### Crystals that contain oxygen compared by density and mean nearest-neighbour distance

We calculate the density and mean nearest-neighbour distance of 7 crystals that contain oxygen. We use CHGNet 0.3.0 and run the calculations in the chgnet package. The table below shows the results. No calculation gives the mean atomic mass. We take it from the formula.

```
crystal             density (g/cm³)  mean nearest-neighbour distance (Å)  mean atomic mass (u)
TiZnO3 (Imma)                  5.12                                1.958                    32
TaNO (P2_1/c)                 10.66                                2.033                    70
SrTiO3 (Amm2)                  4.93                                2.071                    37
Ca3TiNiO6 (R-3c)               3.98                                2.087                    29
Sr2IrO4 (I4/mmm)               7.17                                2.139                    62
KAlO2 (Fd-3m)                  2.48                                2.146                    25
Ba2TaIrO6 (P4/mmm)             8.78                                2.177                    74
```

- As a rule, a higher density comes with a higher mean atomic mass. The rule is a tendency, not a law.
- SrTiO3 has a density of 4.93 g/cm³ and a mean atomic mass of 37 u. TiZnO3 has a higher density, 5.12 g/cm³. Its mean atomic mass, 32 u, is nonetheless lower. This pair goes against the trend.
- Why is SrTiO3 less dense than TiZnO3 when its atoms are heavier? The volume per atom of SrTiO3 is 12.352 Å³, while that of TiZnO3 is 10.465 Å³. Since density is mass divided by volume per atom, this larger volume outweighs the larger mass.
- The mean density is 4.68 g/cm³ for the 3 crystals that contain titanium and 7.27 g/cm³ for all others.